For 13 crystals that contain scandium, the band gaps given here were computed at the revPBE level using GPAW 26.7.0. Before these calculations, all structures were relaxed with PBEsol. The mean atomic mass is not a calculated result but follows directly from the chemical formula. It should be kept in mind that these calculations do not establish whether each crystal can be made. Some of the crystals exist only on paper.

```
crystal	structure	band gap (eV)	mean atomic mass (u)
ScGaN2O8	P-4	3.801	22.56
ScAl3N4	P-43m	3.292	22.74
ScAlN2	P-4m2	2.172	24.99
ScAl2GaN4	P-42m	3.071	28.08
Sc2AlGaO6	P-6m2	3.350	28.26
Mg3Sc	Cu3Au type	0.000	29.47
Sc2AlInO6	P-6m2	2.650	32.77
CuScO2	R-3m	2.266	35.12
ScGaN2	P-4m2	2.044	35.67
Sc3GaIn2N6	P3m1	0.764	43.19
ScInN2	P4/mmm	0.645	46.95
YScInN3	P-3m1	1.210	48.45
YScInN3	I4mm	0.636	48.45
```

The band gaps range from 0.000 eV for Mg3Sc to 3.801 eV for ScGaN2O8. There is a general tendency for the mean atomic mass to decrease as the band gap increases, with some departures from it.

A case that does not fit is the comparison of YScInN3 (P-3m1) (band gap 1.210 eV, mean atomic mass 48.45 u) with Mg3Sc (band gap 0.000 eV, mean atomic mass 29.47 u), where the larger band gap is accompanied by a higher mean atomic mass. A mean band gap of 2.907 eV is found for the 5 crystals that contain aluminium, against 1.421 eV for all other entries.